**Point defects in crystals that contain carbon, calculated distance to the site's neighbours and change in volume per atom**

Below are distance to the site's neighbours and change in volume per atom of 9 point defects in crystals that contain carbon. All values were calculated with PET-OMAD-S in UPET.

| crystal | crystal structure | defect | mean distance to neighbours (Å) | change in volume (%) |
|---|---|---|---|---|
| ZrTa2C3 | P-3m1 | 16.7% B | 2.2784 | 1.486 |
| Si4Ge2C | Cm | 25% Ga | 2.3936 | -0.238 |
| Ge7SnC4 | Cm | 25% Ga | 2.3667 | 10.268 |
| Nb2W3C2N3 | P3m1 | O-doped, cell of 40 atoms | 2.2389 | -0.060 |
| TaVC | P-3m1 | Zr-doped, cell of 24 atoms | 2.2111 | 2.890 |
| Ag2CO3 | P2_1/m | Si-doped, cell of 36 atoms | 1.6177 | 1.330 |
| TaMoC2 | P-6m2 | N-doped, cell of 48 atoms | 2.2166 | -0.238 |
| SiC | R3m | 4.76% N | 1.9115 | -0.467 |
| ZrC | rock salt | 25% Ta | 2.3001 | -4.326 |

Between distance to the site's neighbours and change in volume per atom the table shows no evident link. Change in volume per atom spans from -4.326 % for ZrC with 25% Ta to 10.268 % for Ge7SnC4 with 25% Ga. Si4Ge2C with 25% Ga and Ge7SnC4 with 25% Ga differ little in distance to the site's neighbours, 2.3936 Å against 2.3667 Å, yet clearly in change in volume per atom, -0.238 % against 10.268 %.